### Formation energy, density and volume per atom of crystals that contain copper: calculated values

The table below lists the formation energy, density and volume per atom of 13 crystals that contain copper. All values were calculated with PET-OMAD-S in UPET 0.3.1.

```
crystal               formation energy (eV/atom)  density (g/cm³)  volume per atom (Å³)
Na2CuPS4 (I-4)                           −0.6983             2.73                20.417
Zn3CuS4 (P-43m)                          −0.6246             4.32                18.625
GaCuTeS (I2_12_12_1)                     −0.3681             5.45                22.302
LuAl6Cu6 (Immm)                          −0.3371             6.57                13.963
AlGaCu6 (Pmm2)                           −0.1657             8.28                11.983
ZnCuAgSnTe4 (Ama2)                       −0.1306             6.06                29.677
Cu2Pt (P-3m1)                            −0.0944            13.90                12.825
ZnCu (R-3m)                              −0.0841             8.68                12.338
Cu3Sn (P6_3/mmc)                         −0.0231             9.29                13.826
Cu2BiSb (P-6m2)                           0.0400             9.62                19.767
InCu (R-3m)                               0.1512             8.57                17.281
Cu2IN (I-4m2)                             0.3001             5.76                19.321
CuRu (R-3m)                               0.3030            10.83                12.615
```

Of all the entries, Cu2Pt shows the highest density (13.90 g/cm³), while Na2CuPS4 shows the lowest density (2.73 g/cm³). As a rule, though with some deviations, the crystals whose density is higher are also those whose formation energy is higher. One deviation concerns Cu2Pt and Cu2IN. The density is higher for Cu2Pt, at 13.90 g/cm³ against 5.76 g/cm³, but the formation energy of Cu2Pt, −0.0944 eV/atom, is lower than that of Cu2IN, 0.3001 eV/atom. Among the crystals in the table, 3 contain sulfur. Their mean density is 4.17 g/cm³, compared with 8.76 g/cm³ for the remainder.